# Point defects in crystals that contain tungsten: distance to the site's neighbours and change in volume per atom

The rows hold 9 point defects in crystals that contain tungsten. Their distance to the site's neighbours and change in volume per atom are calculated values, obtained with vdW-DF-C09 in SIESTA 5.4.2.

| crystal | crystal structure | defect | mean distance to neighbours (Å) | change in volume (%) |
|---|---|---|---|---|
| W4Te3Se2S3 | Pm | 12.5% Sb | 2.88 | 2.8 |
| WO3 | P6/mmm | 3.7% Si | 1.67 | 1.7 |
| W2TeSe2S | P3m1 | 25% Br | 2.73 | 0.9 |
| TaWS4 | P-6m2 | 25% Cl | 2.52 | 0.0 |
| VWMo2S8 | Pmm2 | 6.25% As | 2.56 | 0.0 |
| WS2 | P6_3/mmc | N-doped, +2% biaxial strain in the (0001) plane, cell of 24 atoms | 2.03 | −0.6 |
| NbWTeSe3 | Pm | 16.7% P | 2.46 | −1.1 |
| NbWSe2S2 | P-6m2 | 25% As | 2.79 | −1.2 |
| WMoSe3S | P3m1 | As-doped, −2% biaxial strain in the (0001) plane, cell of 24 atoms | 2.56 | −1.3 |

No crystal in the table exceeds W4Te3Se2S3 with 12.5% Sb in change in volume per atom, at 2.8 %. None falls below As-doped WMoSe3S, at −1.3 %. Distance to the site's neighbours and change in volume per atom show no clear relation in this table.